# Calculated values of minimum direct gap, formation energy and volume per atom across crystals that contain titanium

Using optB86b-vdW as implemented in VASP 6.6.1, we computed the minimum direct gap, formation energy and volume per atom of 8 crystals that contain titanium. The table below summarizes these values.

```json
[
  {"crystal": "ZrTiO4", "structure": "P-4m2", "minimum direct gap (eV)": 2.40, "formation energy (eV/atom)": -3.38, "volume per atom (Å³)": 10.585},
  {"crystal": "CaTiO3", "structure": "cubic perovskite", "minimum direct gap (eV)": 2.30, "formation energy (eV/atom)": -3.35, "volume per atom (Å³)": 11.516},
  {"crystal": "Sr2TiSnO6", "structure": "Pmm2", "minimum direct gap (eV)": 2.77, "formation energy (eV/atom)": -2.93, "volume per atom (Å³)": 12.856},
  {"crystal": "Ca2TiSnO6", "structure": "Pmm2", "minimum direct gap (eV)": 3.23, "formation energy (eV/atom)": -2.84, "volume per atom (Å³)": 12.659},
  {"crystal": "PbTiO3", "structure": "cubic perovskite", "minimum direct gap (eV)": 1.61, "formation energy (eV/atom)": -2.55, "volume per atom (Å³)": 12.189},
  {"crystal": "TiGeO3", "structure": "cubic perovskite", "minimum direct gap (eV)": 2.18, "formation energy (eV/atom)": -2.24, "volume per atom (Å³)": 11.553},
  {"crystal": "TiSnCl6", "structure": "Fm-3m", "minimum direct gap (eV)": 1.50, "formation energy (eV/atom)": -1.40, "volume per atom (Å³)": 33.610},
  {"crystal": "TiSnBr6", "structure": "Fm-3m", "minimum direct gap (eV)": 1.29, "formation energy (eV/atom)": -1.14, "volume per atom (Å³)": 39.702}
]
```

There is a broad tendency for the volume per atom to be larger in crystals whose formation energy is higher. The trend does not hold for TiGeO3 and Sr2TiSnO6. Although the formation energy of TiGeO3, −2.24 eV/atom, is higher than that of Sr2TiSnO6, −2.93 eV/atom, its volume per atom is smaller, at 11.553 Å³ against 12.856 Å³. Of the entries, 4 crystals contain tin, and their mean volume per atom is 24.707 Å³, whereas the remaining crystals average 11.461 Å³. Among these crystals, TiSnBr6 has the largest volume per atom at 39.702 Å³, while ZrTiO4 has the smallest at 10.585 Å³.